### Calculated formation energies of crystals of space group R3m

The table lists the formation energies of 13 crystals of space group R3m, calculated with PBE+D3(BJ) in GPAW. The mean atomic mass is fixed by the formula and does not depend on the calculations.

| crystal | mean atomic mass (u) | formation energy (eV/atom) |
|---|---|---|
| SnPbAsP | 108.0 | 0.08 |
| SnPbSbP | 119.7 | 0.14 |
| ScCuAsCl | 54.7 | -0.68 |
| Al2PN | 24.7 | -0.67 |
| Sb2TeSeO | 93.2 | -0.37 |
| HgPI | 119.5 | -0.03 |
| Al7GaTe4Se4 | 67.8 | -0.43 |
| ZnSnSe2 | 85.5 | -0.40 |
| SbAsTe2Se | 106.2 | -0.12 |
| ScGaTeSe2 | 80.0 | -0.88 |
| Hg2PBr | 128.0 | -0.14 |
| Sc2TeSeO | 62.5 | -2.01 |
| K4PbTeC | 71.9 | 0.07 |

- The formation energy ranges from -2.01 eV/atom for Sc2TeSeO to 0.14 eV/atom for SnPbSbP.
- The table shows a broad positive relation between formation energy and mean atomic mass: a higher formation energy usually accompanies a higher mean atomic mass.
- Counter to this, SnPbAsP combines a higher formation energy than Hg2PBr (0.08 eV/atom against -0.14 eV/atom) with a lower mean atomic mass (108.0 u against 128.0 u).
- Another exception concerns K4PbTeC and Sb2TeSeO. Although K4PbTeC has a higher formation energy than Sb2TeSeO (0.07 eV/atom against -0.37 eV/atom), its mean atomic mass is lower: 71.9 u against 93.2 u.
- Mean formation energy: -1.19 eV/atom for the 3 crystals that contain scandium, -0.19 eV/atom for the rest.